# Computed mean nearest-neighbour distance and bulk modulus across crystals of three elements

The table below lists the mean nearest-neighbour distance and bulk modulus of 7 crystals of three elements, all calculated with LDA in CP2K.

```
crystal,structure,mean nearest-neighbour distance (Å),bulk modulus (GPa)
Hg4Te3Se,P-43m,2.72,48.75
ZnCd2S3,Imm2,2.37,70.70
RbAsO3,cubic perovskite,2.09,130.64
YAlN2,R-3m,2.18,204.12
Bi2Te2Se,R3m,3.01,44.65
AlSb2P3,P-3m1,2.65,90.76
AlGa7Sb8,Pmm2,2.62,56.34
```

As a rule, the mean nearest-neighbour distance falls as the bulk modulus rises in this table. The tendency has exceptions, among them YAlN2 and RbAsO3. Although the bulk modulus of YAlN2 is higher, at 204.12 GPa against 130.64 GPa, its mean nearest-neighbour distance is larger: 2.18 Å against 2.09 Å. Looking at bulk modulus alone, YAlN2 leads with 204.12 GPa, and Bi2Te2Se trails with 44.65 GPa.